Computed values for crystals of four elements: density, Debye temperature and effective electron mass

I calculated the density, Debye temperature and effective electron mass of 16 crystals of four elements with PBE, using VASP, and put the results in the table below. The mean atomic mass column comes straight from the chemical formula, not from the calculations. Whether all of these crystals can be made is not something these calculations show. Some of them exist only on paper.

```
crystal,mean atomic mass (u),density (g/cm³),elastic Debye temperature (K),electron mass (mₑ)
CsRbTeBr6 (F-43m),92,3.89,103.6,0.483
Ba2HfPbO6 (Fm-3m),76,8.12,406.9,0.302
Ba4SnPbO8 (P2/m),72,6.66,283.5,0.496
TaAg2SbO6 (R-3),61,8.27,449.2,0.294
Ag6MoSiO8 (R3),56,5.90,182.7,0.588
Be2SiGeAs4 (I-4),52,4.38,428.1,0.304
Al5SbAs3P (Imm2),51,3.52,376.8,0.209
AlGaIn2N4 (Pm),48,5.85,488.7,0.094
ScAlIn2N4 (Cm),45,5.21,464.3,0.177
In2SiGeO7 (Cm),40,5.17,445.2,0.287
SiGeSn2O8 (Pmmm),39,6.03,609.0,0.207
LaScAs2O8 (I-4m2),38,4.63,406.0,0.557
Al3BAs2P2 (Pmm2),38,3.20,486.3,0.356
ScInSi2O7 (C2),30,4.08,582.0,0.532
Na2LiCo3O6 (C2/m),27,4.88,658.7,2.045
Mg4ZrSiO8 (C2/m),25,3.70,667.5,0.473
```

I get the highest Debye temperature for Mg4ZrSiO8, 667.5 K, and the lowest Debye temperature for CsRbTeBr6, 103.6 K. The Debye temperature and the mean atomic mass run against each other fairly well: a higher Debye temperature mostly means a lower mean atomic mass, with some exceptions. One case that doesn't fit is AlGaIn2N4 compared with LaScAs2O8. The Debye temperature of AlGaIn2N4 is 488.7 K and that of LaScAs2O8 is 406.0 K, but the mean atomic mass of AlGaIn2N4 (48 u) is higher than the 38 u of LaScAs2O8.